Values of density and mean nearest-neighbour distance were computed with MACE-MPA-0 in MACE for 8 crystals that contain sulfur. They are listed below. Unlike the other columns, the mean atomic mass is not calculated but taken from the formula.

| crystal | density (g/cm³) | mean atomic mass (u) | mean nearest-neighbour distance (Å) |
|---|---|---|---|
| Co9S8 (Fm-3m) | 5.54 | 46.29 | 2.1466 |
| ZnCr4FeS8 (F-43m) | 3.88 | 41.83 | 2.3480 |
| La2VCoS6 (P4/mmm) | 4.97 | 58.01 | 2.4608 |
| Li8SeS3 (Pm-3m) | 1.95 | 19.22 | 2.5070 |
| Mg4Te2SeS (P-42m) | 3.25 | 57.93 | 2.6060 |
| Hf2S (P6_3/mmc) | 10.99 | 129.68 | 2.6431 |
| Ba2SO (P3m1) | 3.85 | 80.68 | 2.6986 |
| LaNd3S4 (Pm-3m) | 6.00 | 87.48 | 2.8928 |

There is a tendency for the mean nearest-neighbour distance to be larger in crystals whose mean atomic mass is higher. Co9S8 has a higher mean atomic mass than Li8SeS3 (46.29 u against 19.22 u), but its mean nearest-neighbour distance is smaller (2.1466 Å against 2.5070 Å). The largest mean nearest-neighbour distance in the table is that of LaNd3S4, 2.8928 Å, and the smallest is that of Co9S8, 2.1466 Å.